**Table of minimum direct gap and lattice parameter c, crystals of space group P4/mbm that contain iodine**

The table below lists the minimum direct gap and lattice parameter c of 7 crystals of space group P4/mbm that contain iodine, calculated with r2SCAN in VASP.

```
crystal  minimum direct gap (eV)  c (Å)
CsSnI3                      0.63  6.336
KSrI3                       4.09  6.423
CsGeI3                      0.59  5.984
KCaI3                       4.30  6.201
KBaI3                       3.90  6.685
Cs2HI                       3.39  4.360
CsPbI3                      1.83  6.464
```

For these crystals, knowing the minimum direct gap gives little indication of the lattice parameter c. The largest lattice parameter c in the table belongs to KBaI3, at 6.685 Å. The smallest belongs to Cs2HI, at 4.360 Å. For KCaI3 6.201 Å, KSrI3 6.423 Å, KBaI3 6.685 Å, which differ only by one element taken down its group, the lattice parameter c rises from each member to the next.